Point defects in crystals that contain tellurium: distance to the site's neighbours, density of states near the Fermi level and change in volume per atom

The table lists the distance to the site's neighbours, density of states near the Fermi level and change in volume per atom of 9 point defects in crystals that contain tellurium. All values were calculated with rVV10 in the unnamed plane-wave code.

```
crystal	crystal structure	defect	mean distance to neighbours (Å)	DOS within 0.4 eV of the Fermi level (states/eV per atom)	change in volume (%)
In2Te3	R-3m	Na-doped, cell of 35 atoms	3.139	0.5	-0.58
ZrMo3Te8	Pm	Bi-doped, cell of 24 atoms	2.985	0.6	0.48
Ti2Te2C	I4/mmm	Sb-doped, cell of 25 atoms	2.877	0.7	-0.19
SiTe2	CdI2 type	5.56% Au	2.826	0.5	0.01
TiMoTe4	P-6m2	11.1% V	2.761	0.4	-0.50
Hf3Te2	I4/mmm	25% S	2.701	0.5	-4.00
MoTe2	P2_1/m	6.25% As	2.622	0.4	-1.03
Hf3Te2S4	P3m1	Zr-doped, cell of 36 atoms	2.614	0.2	0.11
Pt5Te2Se8	P-3m1	S-doped, cell of 45 atoms	2.517	0.3	-0.45
```

Of all crystals listed, Na-doped In2Te3 has the largest distance to the site's neighbours (3.139 Å). S-doped Pt5Te2Se8 has the smallest distance to the site's neighbours (2.517 Å). In this table, density of states near the Fermi level and distance to the site's neighbours mostly rise together. A few crystals may depart from this. Compare Sb-doped Ti2Te2C with Na-doped In2Te3. The density of states near the Fermi level is 0.7 states/eV per atom for Sb-doped Ti2Te2C and 0.5 states/eV per atom for Na-doped In2Te3. The distance to the site's neighbours, however, is 2.877 Å for Sb-doped Ti2Te2C and 3.139 Å for Na-doped In2Te3, so that of Sb-doped Ti2Te2C is smaller.